# Crystals of three elements: minimum direct gap and volume per atom

This table holds minimum direct gap and volume per atom for 12 crystals of three elements. The values come from RPBE+D3 calculations in GPAW.

```
crystal   structure  minimum direct gap (eV)  volume per atom (Å³)
Si2SnC3        P3m1                     1.69                  12.7
CaZn2P2       P-3m1                     1.14                  19.3
GaAlP2        P-4m2                     1.85                  20.9
GaAlAs2       P-4m2                     1.06                  23.4
Ga2SeS        P-3m1                     1.12                  24.0
GaInS2       P6_3mc                     0.93                  24.6
SiPbP2         P3m1                     0.80                  26.6
Ga4TeSe3       P3m1                     0.48                  27.0
Cd2SeS        P-4m2                     0.92                  27.1
In2SeS        P-3m1                     0.52                  28.7
ZnHg2Te3         C2                     0.90                  30.4
GaInTe2      P6_3mc                     0.18                  34.0
```

Crystals with a larger volume per atom mostly have a smaller minimum direct gap. Compare ZnHg2Te3 and Ga4TeSe3: the volume per atom is 30.4 Å³ against 27.0 Å³, the minimum direct gap 0.90 eV against 0.48 eV, so ZnHg2Te3 combines a larger volume per atom with a minimum direct gap that is larger. Averaged over the 3 crystals that contain tellurium, the minimum direct gap is 0.52 eV. The remaining crystals average 1.11 eV.